Crystals that contain oxygen: density and volume per atom

Listed below are 6 crystals that contain oxygen with their density and volume per atom. These are calculated values, obtained with PET-MAD-S 1.6 in UPET 0.3.1. The mean atomic mass is simply derived from the formula and is not a calculated result.

```
crystal	structure	mean atomic mass (u)	density (g/cm³)	volume per atom (Å³)
InCdCuO3	P3m1	56.46	7.7	12.2
HfTiO4	P2_1/c	48.39	7.0	11.4
WMoO6	P4/n	46.97	5.7	13.7
InHO2	Pmn2_1	36.96	6.1	10.0
YGaH2O4	Pm	28.08	4.8	9.6
Li8SO3	Pm-3m	11.30	1.9	9.7
```

Crystals with a higher density tend, on the whole, to have a higher mean atomic mass as well. For InHO2 and WMoO6 the tendency is reversed. The density is 6.1 g/cm³ for InHO2 and 5.7 g/cm³ for WMoO6, while the mean atomic mass is 36.96 u and 46.97 u, so that the mean atomic mass of InHO2 is lower despite its higher density.

WMoO6 is less dense than InHO2 even though its atoms are heavier. The reason is that they take up more room, with a volume per atom of 13.7 Å³ against 10.0 Å³. The density is highest for InCdCuO3 and lowest for Li8SO3, at 7.7 g/cm³ and 1.9 g/cm³.